The lattice parameters a of 8 crystals with the cubic perovskite structure were calculated with r2SCAN, using the unnamed code, and are given in the table. Mean atomic mass is taken from the formula alone.

```
crystal  a (Å)  mean atomic mass (u)
SrTiO3   3.907                    37
PbTiO3   3.936                    61
MnTlF3   4.238                    63
CsGeBr3  5.544                    89
CsPbCl3  5.673                    89
CsSnBr3  5.828                    98
CsPbBr3  5.938                   116
CsPbI3   6.333                   144
```

CsPbI3 has the largest lattice parameter a at 6.333 Å. SrTiO3 has the smallest lattice parameter a at 3.907 Å. Lattice parameter a tends to be larger where mean atomic mass is higher. Down the group, lattice parameter a rises at each step: CsGeBr3 5.544 Å, CsSnBr3 5.828 Å, CsPbBr3 5.938 Å.